**Computed defect formation energy, outward shift of the neighbours and maximum shift of a host atom of selected point defects in crystals that contain antimony**

We calculated the defect formation energy, outward shift of the neighbours and maximum shift of a host atom of 11 point defects in crystals that contain antimony with PET-OMat-S, using UPET. The results are summarized in the table.

```
crystal      crystal structure                                                                 defect  defect formation energy (eV)  mean outward shift of neighbours (Å)  max. shift of a host atom (Å)
In4Sb3P                   Pmm2                    In vacancy (next to 1 P and 3 Sb), cell of 31 atoms                           2.4                                -0.392                           0.54
AlSb                     I-4m2  Al vacancy, +1.6% biaxial strain in the (001) plane, cell of 53 atoms                           2.4                                -0.242                           0.24
Sb4Se5S                      –                      Se vacancy (site 1 of 3), sheet, cell of 19 atoms                           1.7                                -0.217                           0.39
Zr2Sb                   I4/mmm                             Zr vacancy (5-fold site), cell of 29 atoms                           1.9                                -0.092                           0.12
GdYSb2                    R-3m                                     Gd-on-Y antisite, cell of 28 atoms                           0.0                                 0.013                           0.01
CrSb2                   I4/mcm                                           Sb vacancy, cell of 23 atoms                           1.4                                 0.115                           0.17
GaIn4Sb3As2                R3m                      In-on-As antisite (site 2 of 2), cell of 30 atoms                           1.5                                 0.121                           0.14
Ga3SbAs2                  P3m1                      Sb-on-As antisite (site 2 of 4), cell of 36 atoms                           0.4                                 0.128                           0.13
AlIn2SbP2                 Imm2                                    In-on-Al antisite, cell of 30 atoms                           0.4                                 0.155                           0.17
Ga4InSbP4                  R3m                       In-on-P antisite (site 2 of 4), cell of 30 atoms                           2.5                                 0.192                           0.20
Ba2LaSbO6                  R-3                                           Sb vacancy, cell of 39 atoms                          12.2                                 0.211                           0.25
```

As a rule, the defect formation energy is higher where the maximum shift of a host atom is larger, though the trend is not strict. The trend does not hold for the In-on-Al antisite in AlIn2SbP2 and the Zr vacancy in Zr2Sb. Although the In-on-Al antisite in AlIn2SbP2 has a larger maximum shift of a host atom (0.17 Å versus 0.12 Å), its defect formation energy is lower, at 0.4 eV compared with 1.9 eV. The Se vacancy in Sb4Se5S and the In-on-P antisite in Ga4InSbP4 likewise depart from the pattern. The maximum shift of a host atom is larger for the Se vacancy in Sb4Se5S (0.39 Å) than for the In-on-P antisite in Ga4InSbP4 (0.20 Å), whereas the defect formation energy is lower for the Se vacancy in Sb4Se5S (1.7 eV) than for the In-on-P antisite in Ga4InSbP4 (2.5 eV). At 0.54 Å, the maximum shift of a host atom of the In vacancy in In4Sb3P is the largest in the set. At the other end is the Gd-on-Y antisite in GdYSb2, with 0.01 Å. The energies refer to neutral defects, formed by exchanging atoms with the pure elements.